## Crystals that contain silicon compared by volume per atom and elastic constant C11

Unnamed-code calculations with PBEsol gave the volume per atom and elastic constant C11 of the 12 crystals that contain silicon in the table.

```
crystal             volume per atom (Å³)  C11 (GPa)
LuTaSi2O8 (I-4m2)                   10.8        418
TiMo2SiC4 (P3m1)                    12.1        299
Co2RuSi6 (P-3m1)                    13.2        262
VSi2 (I4/mmm)                       12.5        261
CoNi2Mo2Si4 (P3m1)                  13.7        257
NiRu2Si6 (I4/mmm)                   14.2        198
Sr2CaGa3Si3H3 (R3)                  17.5        157
SiGe7 (P3m1)                        22.4        143
SiGe (zinc blende)                  21.3        138
Si2Ge3C (P3m1)                      17.9        134
Ca6SiGeN2 (Fm-3m)                   21.4        111
Si3Ge4Pb (R3m)                      23.5        110
```

Sorting by volume per atom roughly reverses the order by elastic constant C11, with lower elastic constants C11 mostly among crystals of larger volume per atom. Not every pair fits. Although the volume per atom of SiGe7 is larger than that of Si2Ge3C (22.4 Å³, 17.9 Å³), its elastic constant C11, 143 GPa, is higher than the 134 GPa of Si2Ge3C. Calculations of this kind do not show whether all of these crystals can be made. Some exist only on paper.